## Values of effective electron mass, mean nearest-neighbour distance and effective hole mass for a set of crystals that contain phosphorus

We look at 9 crystals that contain phosphorus in this table. The columns hold the effective electron mass, mean nearest-neighbour distance and effective hole mass. Every value was calculated with GPAW using PBE+D3.

```
crystal        structure  electron mass (mₑ)  mean nearest-neighbour distance (Å)  hole mass (mₑ)
Ca2PI               R-3m                0.45                               2.9700           0.680
GaAlP2              P3m1                0.36                               2.3776           0.316
AlP             wurtzite                0.33                               2.3718           0.441
BaLiGaP2           I-4m2                0.32                               2.6541           0.265
MgZnPI              P3m1                0.19                               2.4541           0.523
GaP             wurtzite                0.18                               2.3842           0.243
AlGa2In2P5            Cm                0.10                               2.4104           0.217
InP             wurtzite                0.05                               2.5555           0.147
AlGa2In2As3P2         Cm                0.05                               2.4547           0.116
```

Which crystal has the largest mean nearest-neighbour distance? It is Ca2PI, at 2.9700 Å. The smallest belongs to AlP, at 2.3718 Å. In this table, knowing the mean nearest-neighbour distance of a crystal tells you little about its effective electron mass. The two are not clearly linked. GaAlP2 and GaP have nearly equal mean nearest-neighbour distance, 2.3776 Å and 2.3842 Å. Yet for GaAlP2 the effective electron mass is 0.36 mₑ, and for GaP it is 0.18 mₑ. The values AlP 2.3718 Å, GaP 2.3842 Å, InP 2.5555 Å form a clean series. Only one element changes, from group member to group member. The mean nearest-neighbour distance goes up at every step. These results say nothing about whether each crystal can be made. A few of them are known only on paper.